Overview of band gaps for crystals that contain boron

I've put the band gaps of 6 crystals that contain boron into the table below. The figures come from vdW-DF-C09 calculations run in SIESTA 5.4.2. For the geometries, I used structures that had been relaxed with PBEsol beforehand. The mean atomic mass isn't a calculated result, of course: it follows directly from the formula.

| crystal | structure | mean atomic mass (u) | band gap (eV) |
|---|---|---|---|
| Al2BP3 | P3m1 | 26.3 | 0.9 |
| AlBP2 | R3m | 24.9 | 0.4 |
| Al2BSb3 | P3m1 | 71.7 | 0.0 |
| Al2BN3 | P3m1 | 17.8 | 3.0 |
| Al2BAs3 | P3m1 | 48.3 | 0.5 |
| B6P | R-3m | 13.7 | 2.5 |

On the whole, crystals with a larger band gap have a lower mean atomic mass, though not without exceptions. Al2BP3 has a larger band gap than AlBP2 (0.9 eV against 0.4 eV), but its mean atomic mass, 26.3 u, is higher than that of AlBP2, 24.9 u. The band gap ranges from 0.0 eV for Al2BSb3 up to 3.0 eV for Al2BN3. Going down the group in the series Al2BN3 3.0 eV, Al2BP3 0.9 eV, Al2BAs3 0.5 eV, Al2BSb3 0.0 eV, the band gap falls at every step.